The table lists 12 crystals of space group I-42d with their lattice parameter c, density, formation energy and band gap. I calculated all values with N12 in VASP 6.6.1.

\begin{tabular}{lrrrr}
\hline
crystal & c (Å) & density (g/cm³) & formation energy (eV/atom) & band gap (eV) \\
\hline
Hg2SeS & 12.07 & 7.702 & -0.1296 & 0.00 \\
AlAuTe2 & 12.15 & 6.743 & -0.1881 & 0.37 \\
MgGeBi2 & 12.55 & 6.192 & 0.1996 & 0.00 \\
InCuSe2 & 11.63 & 5.740 & -0.3831 & 0.00 \\
ZnSnSb2 & 12.65 & 5.668 & -0.0266 & 0.00 \\
GaAgSe2 & 11.07 & 5.660 & -0.4147 & 0.44 \\
CdGeAs2 & 11.30 & 5.562 & -0.0602 & 0.00 \\
Zn2SeS & 10.99 & 4.828 & -0.6997 & 1.96 \\
ZnSnP2 & 11.24 & 4.622 & -0.1972 & 1.20 \\
MgGeSb2 & 12.10 & 4.573 & 0.0312 & 0.26 \\
MgGeAs2 & 11.05 & 4.230 & -0.1704 & 0.77 \\
AlAgS2 & 10.32 & 4.011 & -0.6591 & 2.39 \\
\hline
\end{tabular}

The band gap and the density tend to move in opposite directions in this table. AlAuTe2 and CdGeAs2 do not fit the tendency. With 0.37 eV against 0.00 eV, AlAuTe2 has the larger band gap, while its density of 6.743 g/cm³ is higher than the 5.562 g/cm³ of CdGeAs2. Hg2SeS has the highest density here (7.702 g/cm³), while AlAgS2 has the lowest (4.011 g/cm³).